Results for films that contain oxygen: band gap, ionisation energy and surface energy

The following table gives calculated values for 10 films that contain oxygen: the band gap, ionisation energy and surface energy, obtained with HSE06 in the unnamed code.

```
crystal            crystal structure    film  band gap (eV)  ionisation energy (eV)  surface energy (J/m²)
Sr2ZnCu2S2O2(100)             I4/mmm   4.0 Å          1.104                    2.72                   0.73
CdSnO3(11-20)                    R3c   8.3 Å          2.223                    7.45                   1.20
Sr2ScBiO6(11-20)                 R-3   5.8 Å          3.002                    6.32                   1.01
SrNiO3(10-10)                 P6_3mc  18.5 Å          3.155                    5.46                   0.63
Ba2Cu2O3(100)                   C2/m  19.4 Å          3.216                    4.39                   0.51
CoAs2O6(11-20)                 P-31m   7.2 Å          3.436                    8.39                   1.26
SnO2(110)                       Pbcn   3.7 Å          3.549                    8.87                   1.17
Li2O(010)                       Pnma   4.6 Å          3.684                    4.72                   0.81
Sr3Al2O6(101)                 I4/mmm   3.7 Å          3.980                    5.81                   0.92
BeO(101)                    P4_2/mnm   7.0 Å          7.076                    8.35                   1.70
```

Crystals with a higher ionisation energy tend to have a higher surface energy as well, though not without exception. The trend does not hold for SnO2(110) and BeO(101). Although SnO2(110) has the higher ionisation energy, 8.87 eV compared with 8.35 eV, its surface energy of 1.17 J/m² is lower than that of BeO(101), 1.70 J/m². The surface energy ranges from 0.51 J/m² for Ba2Cu2O3(100) to 1.70 J/m² for BeO(101).